# Calculated outward shift of the neighbours, maximum shift of a host atom, density of states near the Fermi level and defect formation energy for aluminium vacancies

This covers 8 aluminium vacancies. For each one the table gives outward shift of the neighbours, maximum shift of a host atom, density of states near the Fermi level and defect formation energy, calculated with LDA in VASP 6.6.1.

<table>
<tr><th>crystal</th><th>crystal structure</th><th>defect</th><th>mean outward shift of neighbours (Å)</th><th>max. shift of a host atom (Å)</th><th>DOS within 0.4 eV of the Fermi level (states/eV per atom)</th><th>defect formation energy (eV)</th></tr>
<tr><td>Ti3NbAl2C2</td><td>P3m1</td><td>Al vacancy (next to 6 Al, 3 Nb and 3 Ti), cell of 31 atoms</td><td>0.00</td><td>0.1</td><td>0.5</td><td>3.39</td></tr>
<tr><td>MgAl2</td><td>P-3m1</td><td>Al vacancy, cell of 26 atoms</td><td>-0.01</td><td>0.1</td><td>0.4</td><td>0.88</td></tr>
<tr><td>TiNbAl6</td><td>C2/m</td><td>Al vacancy (next to 8 Al, 2 Nb and 2 Ti), cell of 23 atoms</td><td>-0.02</td><td>0.1</td><td>0.5</td><td>2.58</td></tr>
<tr><td>Al6NiRu</td><td>P-6m2</td><td>Al vacancy (next to 3 Ru), cell of 31 atoms</td><td>-0.02</td><td>0.1</td><td>0.3</td><td>1.41</td></tr>
<tr><td>AlAg</td><td>WC type</td><td>Al vacancy, cell of 35 atoms</td><td>-0.04</td><td>0.1</td><td>0.2</td><td>0.20</td></tr>
<tr><td>Al3CoAu</td><td>P3m1</td><td>Al vacancy (11-fold site), cell of 29 atoms</td><td>-0.09</td><td>0.4</td><td>0.4</td><td>2.33</td></tr>
<tr><td>AlCo2Pb2</td><td>P-3m1</td><td>Al vacancy, cell of 29 atoms</td><td>-0.09</td><td>0.1</td><td>1.0</td><td>2.62</td></tr>
<tr><td>BaAl4</td><td>I4/mmm</td><td>Al vacancy (5-fold site), +1.5% biaxial strain in the (001) plane, cell of 24 atoms</td><td>-0.17</td><td>0.2</td><td>0.3</td><td>1.34</td></tr>
</table>

- The outward shift of the neighbours ranges from -0.17 Å for the Al vacancy in BaAl4 to 0.00 Å for the Al vacancy in Ti3NbAl2C2.
- There is a rough inverse trend. A larger maximum shift of a host atom mostly comes with a smaller outward shift of the neighbours.
- The Al vacancy in Al3CoAu and the Al vacancy in BaAl4 go against this. The Al vacancy in Al3CoAu has the larger maximum shift of a host atom of the two (0.4 Å against 0.2 Å), but its outward shift of the neighbours is larger: -0.09 Å against -0.17 Å.

The defects are neutral. Their energies are for atoms exchanged with the pure elements.